For 14 antimony-doped crystals, the distance to the site's neighbours and change in volume per atom were calculated in tblite 0.8.0 at the GFN1-xTB level and are listed below.

```
crystal    crystal structure                                                                defect  mean distance to neighbours (Å)  change in volume (%)
MoSeS                     Pm                                            Sb-doped, cell of 24 atoms                           2.8686                  -3.4
Mo3TeSe4S                 Cm                                            Sb-doped, cell of 27 atoms                           2.7527                  -2.2
Nb                       bcc                                            Sb-doped, cell of 54 atoms                           2.9625                  -1.6
WSeS                   P-6m2                                            Sb-doped, cell of 24 atoms                           2.7407                  -1.1
Si4Sn                   C2/m                                            Sb-doped, cell of 30 atoms                           2.6482                  -0.5
Si5Sn3                   R3m  Sb-doped, +1.6% biaxial strain in the (0001) plane, cell of 32 atoms                           2.6663                  -0.3
SiGeSn                    Cm                                            Sb-doped, cell of 24 atoms                           2.6794                   0.1
Ge7Sn                   Pmm2                                            Sb-doped, cell of 32 atoms                           2.6742                   0.1
GeSn             zinc blende                                            Sb-doped, cell of 32 atoms                           2.6360                   0.5
Ge                  P6_3/mmc                                            Sb-doped, cell of 36 atoms                           2.6803                   0.8
SiGe2C3                   Cm                                            Sb-doped, cell of 36 atoms                           2.3263                   1.0
GeC                   P6_3mc                                            Sb-doped, cell of 36 atoms                           2.2561                   1.6
AlGa2As3                C222                                            Sb-doped, cell of 24 atoms                           2.6084                   1.9
C                    diamond                                            Sb-doped, cell of 32 atoms                           1.9339                   9.9
```

Of all entries, Sb-doped Nb has the largest distance to the site's neighbours at 2.9625 Å, while Sb-doped C has the smallest at 1.9339 Å. As a general tendency, a larger distance to the site's neighbours goes with a smaller change in volume per atom in this table. Compare Sb-doped Ge with Sb-doped Si4Sn. The distance to the site's neighbours of Sb-doped Ge is larger (2.6803 Å against 2.6482 Å), yet its change in volume per atom (0.8 %) is larger than that of Sb-doped Si4Sn (-0.5 %).